The table lists the minimum direct gaps of 9 crystals that contain titanium, as calculated with HSE06 in VASP 6.6.1. Prior to the calculations, each crystal structure had been relaxed with LDA. The mean atomic mass is given by the formula of each crystal and does not come from the calculations.

```
crystal                mean atomic mass (u)  minimum direct gap (eV)
TiPtGe (half-Heusler)                105.19                      2.7
HfTiPb2O6 (P4mm)                      73.68                      4.0
HfTiO4 (Cmmm)                         48.39                      3.9
TiSnO4 (Cmmm)                         38.43                      3.5
BaCaTi2O6 (I-42m)                     36.91                      3.5
SrCaTi2O6 (I-42m)                     31.94                      3.8
TiO2 (P3_221)                         26.62                      5.2
TiO2 (Pbcn)                           26.62                      4.3
TiSi5N8 (I-4)                         21.45                      4.3
```

- On the whole, a larger minimum direct gap goes together with a lower mean atomic mass in this table.
- The tendency does not hold for every pair. For HfTiPb2O6, the minimum direct gap is larger than for BaCaTi2O6 (4.0 eV and 3.5 eV), but the mean atomic mass is higher (73.68 u and 36.91 u).
- The minimum direct gap is largest for TiO2 (P3_221), at 5.2 eV, and smallest for TiPtGe, at 2.7 eV.